The following table contains calculated volume per atom, minimum direct gap and density for 11 crystals that contain aluminium. All calculations used LAK and were run in VASP 6.6.1.

```
crystal    structure  volume per atom (Å³)  minimum direct gap (eV)  density (g/cm³)
SrZrAl2O6        R32                10.411                      4.0              5.2
LuYAl2O6         R32                10.162                      6.0              6.8
AlSb        wurtzite                30.779                      1.4              4.0
Al2InAs3       I-4m2                25.489                      1.8              4.3
GaAl3N4        Pm-3m                 8.602                      3.1              5.0
NbAlO4          C2/m                11.907                      4.3              4.3
GaAlN2           R3m                11.144                      3.5              4.6
Al2AsP           R3m                22.107                      3.0              3.0
YSc2Al2N5        R3m                10.954                      1.9              4.6
AlGa5N6         P3m1                11.587                      2.6              5.5
Al4SbP3           Cm                22.949                      1.4              2.9
```

Across the table, the volume per atom is largest for AlSb (30.779 Å³) and smallest for GaAl3N4 (8.602 Å³). There is a general tendency for the density to decrease as the volume per atom increases. The trend does not hold for AlSb and Al4SbP3. The volume per atom is larger for AlSb (30.779 Å³) than for Al4SbP3 (22.949 Å³), but the density of AlSb, 4.0 g/cm³, is higher than the 2.9 g/cm³ of Al4SbP3. The higher density of AlSb relative to Al4SbP3, despite its larger volume per atom, follows from its greater mean atomic mass, 74 u compared with 40 u. Since density is mean atomic mass over volume per atom, the heavier atoms more than offset the extra volume. Taking the 4 entries that contain nitrogen separately, we obtain a mean volume per atom of 10.572 Å³, against 19.115 Å³ for the rest of the table.